**Computed densities of states near the Fermi level for crystals that contain antimony**

I computed the densities of states near the Fermi level of 17 crystals that contain antimony at the LDA (VWN) level with FLEUR, and the table below summarizes the values. The crystal structures had been relaxed with r2SCAN before these calculations. The column with the mean atomic mass is determined by the formula of each crystal rather than by the calculations.

```
crystal	structure	mean atomic mass (u)	DOS within 0.2 eV of the Fermi level (states/eV per atom)
Ir7Sb	Fm-3m	183.41	0.79
WSb2	I4/mcm	142.45	0.69
LaYSb2	P4/mmm	117.83	0.13
Rh2Sb	antifluorite	109.19	0.42
Pd7Sb	Fm-3m	108.34	1.23
InNiSb	half-Heusler	98.42	0.38
In2SbP	P3m1	95.59	0.07
SrCu2Sb2	P4/nmm	91.65	0.31
Ga2SbP	P3m1	73.05	0.06
NaZnSb	P4/nmm	70.04	0.13
Ni7Sb	Fm-3m	66.58	1.45
BSb	R-3m	66.28	0.07
Sr2Ti2Sb2OF2	I4/mmm	63.17	0.41
Ti6GaSb	P-6m2	59.84	1.04
Mg3Sb	Cu3Au type	48.67	0.39
BSbP2	P3m1	48.63	0.25
SbO2F	P4/mmm	43.19	0.13
```

- Ni7Sb has the highest density of states near the Fermi level in the table, at 1.45 states/eV per atom, while the lowest density of states near the Fermi level, 0.06 states/eV per atom, belongs to Ga2SbP.
- I could not identify a clear trend linking the mean atomic masses to the densities of states near the Fermi level in this set.
- For Rh2Sb and Pd7Sb I obtain nearly equal mean atomic masses (109.19 u and 108.34 u) but distinctly different densities of states near the Fermi level, namely 0.42 states/eV per atom and 1.23 states/eV per atom.